Overview of work function and density of states near the Fermi level in films that contain oxygen

Each row below is one of 10 films that contain oxygen, with its work function and density of states near the Fermi level as calculated by VASP using r2SCAN. Structure relaxation was done in an earlier step, using LDA.

| crystal | crystal structure | film | work function (eV) | DOS within 0.2 eV of the Fermi level (states/eV per atom) |
|---|---|---|---|---|
| MoO2(001) | P4_2/mnm | 5.4 Å | 3.96 | 0.228 |
| TiO(010) | C2/m | 8.2 Å | 2.69 | 0.353 |
| Ti3O5(001) | Cmcm | 9.7 Å | 2.98 | 0.441 |
| TiWO4(100) | I-4m2 | 3.9 Å | 3.81 | 0.457 |
| Ba2IrO4(001) | I4/mmm | 6.5 Å | 2.08 | 0.470 |
| BaSrIrO4(001) | – | 13 Å, Sr at the surface | 2.91 | 0.519 |
| BaIrPbO4(001) | – | 13 Å, Pb at the surface | 4.03 | 0.529 |
| CoPdO2(11-20) | R-3m | 4.2 Å | 4.65 | 0.580 |
| VO2(100) | – | 11 Å, O at the surface | 5.76 | 0.618 |
| Mo2P2O(0001) | R-3m | 18.6 Å | 4.80 | 0.721 |

On the whole, work function and density of states near the Fermi level rise together here: a larger work function usually comes with a higher density of states near the Fermi level. An example that goes the other way: the work function of MoO2(001) (3.96 eV) is larger than that of Ba2IrO4(001) (2.08 eV), and still MoO2(001) has a lower density of states near the Fermi level, 0.228 states/eV per atom compared with 0.470 states/eV per atom. TiWO4(100) and BaSrIrO4(001) form another exception. The work function of TiWO4(100) is 3.81 eV and that of BaSrIrO4(001) is 2.91 eV, so TiWO4(100) has the larger work function of the two. Its density of states near the Fermi level, however, is lower: 0.457 states/eV per atom for TiWO4(100) against 0.519 states/eV per atom for BaSrIrO4(001). Similar work function does not guarantee similar density of states near the Fermi level: MoO2(001) has 3.96 eV and 0.228 states/eV per atom, while BaIrPbO4(001) has 4.03 eV and 0.529 states/eV per atom. At the upper end of the density of states near the Fermi level range is Mo2P2O(0001), with 0.721 states/eV per atom. At the lower end is MoO2(001), with 0.228 states/eV per atom.